### Effective electron mass, band gap and mean nearest-neighbour distance of crystals of space group C2

For this table I ran CP2K with rev-vdW-DF2 on 7 crystals of space group C2 and took their effective electron mass, band gap and mean nearest-neighbour distance from the output. I added the mean atomic mass for comparison, but it comes straight from the formula rather than from the calculations.

| crystal | electron mass (mₑ) | mean atomic mass (u) | band gap (eV) | mean nearest-neighbour distance (Å) |
|---|---|---|---|---|
| Si2GeO6 | 0.517 | 25 | 4.49 | 1.647 |
| Si2SnO6 | 0.551 | 30 | 3.21 | 1.671 |
| ZnCdAs2S6 | 0.217 | 52 | 1.29 | 2.300 |
| Li2Ga2SeS3 | 0.303 | 41 | 2.48 | 2.355 |
| Li2Ga2Se3S | 0.252 | 53 | 2.04 | 2.397 |
| LiZnPTe2Se2 | 0.656 | 74 | 0.63 | 2.413 |
| Cs2AlGaS4 | 0.363 | 61 | 3.02 | 2.617 |

Of all the crystals here, Cs2AlGaS4 has the largest mean nearest-neighbour distance, 2.617 Å, and Si2GeO6 the smallest mean nearest-neighbour distance, 1.647 Å. I see a general trend: a larger mean nearest-neighbour distance usually comes with a higher mean atomic mass. One case that goes against this is Li2Ga2SeS3 and ZnCdAs2S6: Li2Ga2SeS3 has the larger mean nearest-neighbour distance of the two (2.355 Å against 2.300 Å), yet its mean atomic mass of 41 u is lower than the 52 u of ZnCdAs2S6. With a mean nearest-neighbour distance of 2.397 Å, Li2Ga2Se3S is close to LiZnPTe2Se2 at 2.413 Å. Their mean atomic masses, though, are 53 u and 74 u.